# Crystals that contain boron, calculated density and mean nearest-neighbour distance

The table holds density and mean nearest-neighbour distance for 9 crystals that contain boron. The values come from rev-vdW-DF2 calculations run in VASP. Unlike the other columns, the mean atomic mass needs no calculation beyond the formula.

| crystal | structure | density (g/cm³) | mean nearest-neighbour distance (Å) | mean atomic mass (u) |
|---|---|---|---|---|
| InBSb2 | Pmma | 5.8 | 2.465 | 92.29 |
| Ga4B2P3N3 | P3m1 | 4.5 | 1.970 | 36.29 |
| BAs | Fmm2 | 3.8 | 1.955 | 42.87 |
| Al2GaB3N6 | P3m1 | 4.0 | 1.727 | 20.01 |
| GaB3Sb2N2 | Pmm2 | 4.7 | 1.703 | 46.71 |
| Al4B4SbN7 | Pmm2 | 3.0 | 1.631 | 23.19 |
| AlBN2 | Pmmn | 2.9 | 1.556 | 16.45 |
| Al3B5N8 | Pm | 2.4 | 1.525 | 15.44 |
| GaB2N3 | C2/m | 3.5 | 1.499 | 22.23 |

The largest mean nearest-neighbour distance in the table belongs to InBSb2 (2.465 Å), the smallest to GaB2N3 (1.499 Å). Density and mean nearest-neighbour distance tend to rise together in this table. An exception: GaB3Sb2N2, with density 4.7 g/cm³, has a mean nearest-neighbour distance of 1.703 Å, while BAs, with density 3.8 g/cm³, has 1.955 Å. So GaB3Sb2N2 has the higher density, but its mean nearest-neighbour distance is smaller. Whether each of these crystals can be made is not shown by such calculations. Some of them exist only on paper.